## The minimum direct gap, surface energy and electron affinity of films with (0001) faces

What follows is a table of 9 films with (0001) faces. For each, the minimum direct gap, surface energy and electron affinity come from calculations with PBEsol, carried out in VASP.

| crystal | crystal structure | film | minimum direct gap (eV) | surface energy (J/m²) | electron affinity (eV) |
|---|---|---|---|---|---|
| Al2O3(0001) | R-3c | 10.8 Å | 4.848 | 1.8 | 1.72 |
| YOF(0001) | R-3m | 18.8 Å | 4.735 | 1.1 | 1.75 |
| La2O3(0001) | P-3m1 | 6.0 Å | 4.057 | 0.8 | 1.69 |
| Lu2O3(0001) | P-3m1 | 5.7 Å | 3.538 | 0.9 | 3.17 |
| ZnSnO3(0001) | R-3 | 4.7 Å | 2.534 | 0.5 | 4.23 |
| CaMg2Sb2(0001) | P-3m1 | 14.9 Å | 1.640 | 0.6 | 2.80 |
| Li3Bi(0001) | P6_3/mmc | 8.5 Å | 0.948 | 0.4 | 2.13 |
| Na3Sb(0001) | P6_3/mmc | 4.7 Å | 0.602 | 0.3 | 2.17 |
| Na3P(0001) | P6_3/mmc | 17.5 Å | 0.477 | 0.4 | 2.19 |

The surface energy ranges from 0.3 J/m² for Na3Sb(0001) up to 1.8 J/m² for Al2O3(0001). There is a general tendency in the table for a higher surface energy to go along with a larger minimum direct gap. Compare Lu2O3(0001) and La2O3(0001): the surface energy is higher for Lu2O3(0001) (0.9 J/m², against 0.8 J/m²), while the minimum direct gap is smaller (3.538 eV, against 4.057 eV). If we separate the 5 crystals that contain oxygen from the rest, the mean surface energy comes to 1.0 J/m² for that group and 0.4 J/m² for the others.